The change in volume per atom and distance to the site's neighbours of point defects in crystals that contain zinc from calculation

Using LAMMPS, I obtained the change in volume per atom and distance to the site's neighbours of 10 point defects in crystals that contain zinc at the Stillinger-Weber level. These calculated values are listed in the table.

\begin{tabular}{lrrrr}
\hline
crystal & crystal structure & defect & change in volume (\%) & mean distance to neighbours (Å) \\
\hline
ZnCd3Se4 & P-43m & Hg-doped, cell of 32 atoms & 1.3 & 2.63 \\
Zn5SeS4 & I-4 & Hg-doped, cell of 30 atoms & 1.6 & 2.51 \\
Zn2TeSe & P-4m2 & S-doped, cell of 32 atoms & -2.1 & 2.40 \\
Zn5TeS4 & R3m & Se-doped, cell of 30 atoms & 1.2 & 2.46 \\
ZnS & wurtzite & 5.56\% Te & 2.8 & 2.57 \\
Zn2Cd2HgS5 & R3m & Te-doped, cell of 30 atoms & 2.8 & 2.66 \\
ZnCdSe2 & P3m1 & S-doped, cell of 36 atoms & -0.7 & 2.45 \\
ZnCd5Hg2Se8 & Cm & S-doped, cell of 32 atoms & -0.7 & 2.55 \\
ZnHgS2 & Cm & Cd-doped, cell of 36 atoms & -0.1 & 2.52 \\
Zn2TeS & R3m & Se-doped, cell of 28 atoms & 0.8 & 2.51 \\
\hline
\end{tabular}

Of the crystals in the table, Te-doped Zn2Cd2HgS5 has the largest distance to the site's neighbours, 2.66 Å, and S-doped Zn2TeSe has the smallest, 2.40 Å. The change in volume per atom and the distance to the site's neighbours broadly go together in this table. A larger change in volume per atom usually comes with a larger distance to the site's neighbours. The trend breaks down for Se-doped Zn5TeS4 relative to S-doped ZnCd5Hg2Se8. Its change in volume per atom is larger, at 1.2 % against -0.7 %, but its distance to the site's neighbours is smaller, at 2.46 Å against 2.55 Å. The 3 crystals that contain tellurium have a mean distance to the site's neighbours of 2.46 Å, compared with 2.56 Å for the remaining ones.